The following table summarizes the ionisation energy, band gap and electron affinity of 12 films that contain cadmium, as calculated with GPAW 26.7.0 at the LDA level. The structures used here were obtained from a preceding relaxation with PBEsol.

```
crystal              crystal structure                    film  ionisation energy (eV)  band gap (eV)  electron affinity (eV)
CdZnS2(11-20)                      R3m                   3.9 Å                    6.29           2.46                     3.8
MgZn2CdTe4(010)                     Cm                  11.0 Å                    5.53           1.66                     3.9
MgCdTeS(11-20)                    P3m1                   8.6 Å                    6.03           1.77                     4.3
MgCdS2(11-20)                     P3m1                   8.2 Å                    6.65           2.39                     4.3
HgCdTe2(11-20)                    P3m1                   9.2 Å                    5.41           1.11                     4.3
Cd2HgTe2Se(11-20)                 P3m1                   6.7 Å                    5.43           1.12                     4.3
Cd3Ge5Pb2N10(11-20)                  –  8 Å, Pb at the surface                    4.95           0.50                     4.4
CdS(110)                   zinc blende                  10.4 Å                    6.14           1.40                     4.7
HgCdSe2(11-20)                    P3m1                   8.7 Å                    5.81           1.05                     4.8
MgZnCdO3(100)                     Imm2                   8.3 Å                    5.89           0.98                     4.9
Cd2SeS(110)                     P4/mmm                   5.5 Å                    5.51           0.51                     5.0
CdO(110)                   zinc blende                  10.7 Å                    6.13           0.40                     5.7
```

The electron affinity ranges from 3.8 eV for CdZnS2(11-20) to 5.7 eV for CdO(110). On the whole, crystals with a larger band gap are found to have a smaller electron affinity. Contrary to this tendency, MgCdS2(11-20) has a larger band gap than MgZn2CdTe4(010) (2.39 eV against 1.66 eV), while its electron affinity is larger (4.3 eV against 3.9 eV). The mean electron affinity amounts to 4.2 eV for the 4 crystals that contain tellurium and to 4.7 eV for the others.